# Table of density of states near the Fermi level and work function for films that contain zirconium

The following table contains calculated density of states near the Fermi level and work function for 15 films that contain zirconium. The calculations were done with RPBE in GPAW. I took the geometries from a prior relaxation with PBEsol.

```
crystal          crystal structure                     film  DOS within 0.2 eV of the Fermi level (states/eV per atom)  work function (eV)
ZrCuSiAs(100)               P4/nmm                    5.5 Å                                                       0.60               4.406
ZrTiSi4(010)                  Amm2                    5.4 Å                                                       0.75               4.274
ZrSi(110)                        –  10 Å, Si at the surface                                                       0.38               4.221
ZrCuSi2(100)                P4/nmm                    7.4 Å                                                       0.54               4.209
Zr3Si2Ge(110)                    –  10 Å, Ge at the surface                                                       0.38               4.191
Zr2Hf2ZnCd(110)                  –   9 Å, Cd at the surface                                                       0.92               4.045
MgZr2Hf2Zn(110)                  –   9 Å, Mg at the surface                                                       1.05               4.038
ZrHfZn(110)                      –   9 Å, Zn at the surface                                                       1.05               3.980
Zr3AlSi2(110)                    –  10 Å, Al at the surface                                                       0.64               3.916
Zr2Hf2ZnAg(110)                  –   9 Å, Ag at the surface                                                       1.08               3.902
Zr3Ga2(100)                 P4/mbm                   10.9 Å                                                       1.27               3.559
Zr5Ti3Nb2(100)                   –   8 Å, Nb at the surface                                                       1.34               3.289
Zr5Ti3V2(100)                    –    8 Å, V at the surface                                                       1.18               3.268
ZrTi(100)                        –   8 Å, Ti at the surface                                                       1.26               3.013
Zr2Ta3(0001)                  R-3m                   14.6 Å                                                       1.52               2.933
```

There is a general tendency for the work function to be smaller when the density of states near the Fermi level is higher. This does not hold for ZrTiSi4(010) and Zr3Si2Ge(110). Although the density of states near the Fermi level of ZrTiSi4(010) is higher (0.75 states/eV per atom compared with 0.38 states/eV per atom), its work function of 4.274 eV is larger than the 4.191 eV of Zr3Si2Ge(110). A similar departure occurs for ZrCuSiAs(100) relative to ZrSi(110): the density of states near the Fermi level is higher for ZrCuSiAs(100) (0.60 states/eV per atom versus 0.38 states/eV per atom), but the work function is larger for ZrCuSiAs(100) (4.406 eV versus 4.221 eV). Of the crystals in the table, 6 contain silicon. Their mean density of states near the Fermi level is 0.55 states/eV per atom, while that of the others is 1.19 states/eV per atom.